**Computed ionisation energy and minimum direct gap of films with (001) faces**

Calculations with PBE in PySCF 2.15.1 supply the ionisation energy and minimum direct gap of 7 films with (001) faces, and the table collects the results. Before these calculations, the crystal structures had been relaxed with a different method, namely r2SCAN.

| crystal | crystal structure | film | ionisation energy (eV) | minimum direct gap (eV) |
|---|---|---|---|---|
| LiBr(001) | rock salt | 13.8 Å | 6.862 | 5.1 |
| InAs(001) | Pa-3 | 11.3 Å | 4.652 | 0.4 |
| SrTe(001) | rock salt | 13.4 Å | 4.116 | 2.1 |
| BaO2(001) | I4/mmm | 6.9 Å | 4.378 | 2.4 |
| SnS2(001) | Fd-3m | 7.9 Å | 5.894 | 1.0 |
| CsI3(001) | Pnma | 15.1 Å | 5.963 | 1.9 |
| BaSe(001) | rock salt | 10.0 Å | 4.233 | 2.1 |

For this set of crystals, the ionisation energy and the minimum direct gap vary largely independently of one another. The ionisation energy ranges from 4.116 eV for SrTe(001) up to 6.862 eV for LiBr(001), so these two crystals mark the lowest and the highest ionisation energy in the table.